## Distance to the site's neighbours and change in volume per atom for a set of point defects in crystals that contain germanium

This entry records calculated distance to the site's neighbours and change in volume per atom for 16 point defects in crystals that contain germanium. All values were obtained with LDA as implemented in CP2K.

| crystal | crystal structure | defect | mean distance to neighbours (Å) | change in volume (%) |
|---|---|---|---|---|
| GeSb2Te4 | R3m | 25% I | 3.262 | 4.006 |
| TiVSiGe | Pmm2 | 25% In | 2.788 | 3.968 |
| SiGe5Sn2 | R3m | 25% Bi | 2.751 | 2.729 |
| Ge3Sn3N8 | Pm | 12.5% C | 2.011 | 2.198 |
| RbLaGe2O6 | P4/mmm | 16.7% N | 1.911 | 2.141 |
| Si4Ge7Sn | P3m1 | Bi-doped, cell of 36 atoms | 2.734 | 2.132 |
| Si7Ge3 | Cm | Bi-doped, cell of 30 atoms | 2.631 | 1.907 |
| SiGeO4 | Cmmm | Al-doped, cell of 24 atoms | 1.862 | 1.754 |
| Ge | diamond | Sn-doped, cell of 32 atoms | 2.555 | 1.488 |
| ZnCu2GeS4 | I-42m | Cd-doped, cell of 40 atoms | 2.492 | 1.354 |
| SiGe5 | P3m1 | 2.5% Ga | 2.388 | -0.013 |
| GeSn | Imm2 | P-doped, cell of 30 atoms | 2.522 | -0.177 |
| GeBiSbTe4 | R3m | Al-doped, cell of 28 atoms | 2.767 | -0.598 |
| Si3Ge4Sn | P3m1 | Al-doped, cell of 32 atoms | 2.404 | -1.283 |
| ScGe2SbTe5 | P3m1 | 20% Cl | 2.871 | -2.141 |
| Ge5Sn3 | P-43m | 8.33% C | 2.062 | -4.922 |

- Comparing the distance to the site's neighbours with the change in volume per atom across the table reveals no clear pattern.
- Of the crystals in the table, GeSb2Te4 with 25% I has the largest change in volume per atom (4.006 %) and Ge5Sn3 with 8.33% C the smallest (-4.922 %).
- With values of 2.788 Å and 2.767 Å, TiVSiGe with 25% In and Al-doped GeBiSbTe4 hardly differ in distance to the site's neighbours. Their change in volume per atom, however, is 3.968 % and -0.598 % respectively.